### Volume per atom, maximum zone-centre phonon frequency without LO shift and minimum optical phonon frequency of crystals that contain silicon

The volume per atom, maximum zone-centre phonon frequency without LO shift and minimum optical phonon frequency of 10 crystals that contain silicon in this table come from HSEsol calculations in the unnamed code.

```
crystal     structure  volume per atom (Å³)  max. phonon at Γ, no LO shift (cm⁻¹)  min. optical phonon at Γ (cm⁻¹)
PtSiGe   half-Heusler                  16.5                                 260.6                             70.3
PdPtSi   half-Heusler                  14.9                                 332.6                            186.4
MoSi2            Cmcm                  13.2                                 382.9                            158.7
CoPtSi   half-Heusler                  13.2                                 400.4                            257.6
BaSi2       CdI2 type                  24.7                                 423.6                            145.8
NbSi2            Cmcm                  14.6                                 454.2                            111.8
TiSi2            Cmcm                  13.7                                 485.0                            205.7
VSi2             Cmcm                  12.5                                 486.9                            157.1
SiC              P3m1                  10.2                                 966.3                            170.8
ZrSiO4       I4_1/amd                  10.7                                1037.2                            139.4
```

Of all crystals here, BaSi2 has the largest volume per atom and SiC the smallest. Where the maximum zone-centre phonon frequency without LO shift is higher, the volume per atom is usually smaller. An exception: NbSi2 has a higher maximum zone-centre phonon frequency without LO shift than MoSi2 (454.2 cm⁻¹ against 382.9 cm⁻¹), while its volume per atom is larger (14.6 Å³ against 13.2 Å³).